# Minimum direct gap, ionisation energy and electron affinity computed for a set of films with (11-20) faces that contain tellurium

Calculations with r2SCAN in VASP 6.6.1 gave the minimum direct gap, ionisation energy and electron affinity of the 8 films with (11-20) faces that contain tellurium listed here. The crystal structures had been relaxed with PBE before these calculations.

```
crystal          crystal structure    film  minimum direct gap (eV)  ionisation energy (eV)  electron affinity (eV)
TlSbTe2(11-20)                R-3m  11.2 Å                     0.32                    4.45                   4.268
In2TeC(11-20)                  R3m   8.0 Å                     0.86                    5.02                   4.225
PtTeS(11-20)                  P3m1   3.8 Å                     0.97                    4.89                   4.075
GeTe(11-20)                    R3m   8.5 Å                     0.97                    4.87                   4.072
CdTe(11-20)               wurtzite  11.6 Å                     1.83                    5.65                   3.816
Pb2TeS(11-20)                 R-3m   8.9 Å                     1.56                    4.96                   3.462
MgPbTeSe(11-20)                R3m   4.3 Å                     2.53                    5.43                   3.161
BeTe(11-20)               wurtzite  16.0 Å                     2.59                    5.47                   2.889
```

Minimum direct gap and electron affinity tended to move in opposite directions: where the minimum direct gap was larger, the electron affinity was mostly smaller. CdTe(11-20) was an exception when compared with Pb2TeS(11-20). Its minimum direct gap was larger, 1.83 eV against 1.56 eV, and yet its electron affinity was larger, 3.816 eV against 3.462 eV. The calculated minimum direct gap was largest for BeTe(11-20) (2.59 eV) and smallest for TlSbTe2(11-20) (0.32 eV).